Elastic constant C44 and elastic constant C11 for a set of crystals that contain chlorine

The elastic constant C44 and elastic constant C11 listed here for 15 crystals that contain chlorine are calculated values. We obtained them with PBEsol in the unnamed plane-wave code.

| crystal | C44 (GPa) | C11 (GPa) |
|---|---|---|
| ThNCl (P4/nmm) | 32 | 188 |
| NaScNCl (R3m) | 30 | 172 |
| Mg2BrCl3 (P-6m2) | 14 | 39 |
| Cs5RbCl6 (P-3m1) | 11 | 24 |
| Na6MnCl8 (Fm-3m) | 11 | 45 |
| Rb2WCl6 (Fm-3m) | 9 | 22 |
| Cs2AuPCl6 (P4/mmm) | 9 | 79 |
| Cs2WCl6 (Fm-3m) | 7 | 19 |
| LaSc2S4Cl (P4/mmm) | 7 | 96 |
| KLiMnCl6 (P312) | 7 | 30 |
| K4PCl (R-3m) | 6 | 24 |
| KMnAgCl6 (P312) | 6 | 33 |
| Cd2SbCl (R3m) | 5 | 47 |
| CsSnCl3 (cubic perovskite) | 5 | 59 |
| CuAgCl2 (P3m1) | 4 | 48 |

Within this set, there is no clear link between elastic constant C11 and elastic constant C44. The highest elastic constant C44 here is that of ThNCl, 32 GPa, and the lowest is that of CuAgCl2, 4 GPa.